The lattice thermal conductivity at 300 K and mean nearest-neighbour distance shown below were not measured but calculated, with r2SCAN in the unnamed plane-wave code, for 9 crystals of three elements.

| crystal | structure | lattice thermal conductivity at 300 K (W/(m K)) | mean nearest-neighbour distance (Å) |
|---|---|---|---|
| Zn5Se4S | R3m | 14.35 | 2.414 |
| Zn2TeSe | I-42d | 11.12 | 2.512 |
| MgCdTe2 | Pmc2_1 | 4.96 | 2.808 |
| Ga3Sb2As | Imm2 | 22.14 | 2.527 |
| Ga2In5N7 | R3m | 46.71 | 2.071 |
| Mg2Cd3Te5 | R3m | 5.28 | 2.818 |
| VZn2N3 | Cmc2_1 | 26.06 | 1.864 |
| In3Sb2As | Imm2 | 12.20 | 2.715 |
| ZnCd5Te6 | P3m1 | 3.91 | 2.790 |

Of all the crystals listed, Ga2In5N7 has the highest lattice thermal conductivity at 300 K (46.71 W/(m K)) and ZnCd5Te6 the lowest (3.91 W/(m K)). In most cases, the crystal with the larger mean nearest-neighbour distance of a pair is also the one whose lattice thermal conductivity at 300 K is lower, so one property tends to fall as the other rises. An exception can be found in Mg2Cd3Te5 and ZnCd5Te6. With 2.818 Å, Mg2Cd3Te5 has a larger mean nearest-neighbour distance than ZnCd5Te6 with 2.790 Å, yet its lattice thermal conductivity at 300 K (5.28 W/(m K)) is higher than the lattice thermal conductivity at 300 K of ZnCd5Te6 (3.91 W/(m K)). Averaged over the 4 crystals that contain tellurium, the lattice thermal conductivity at 300 K is 6.32 W/(m K). For all the other crystals, the average is 24.29 W/(m K).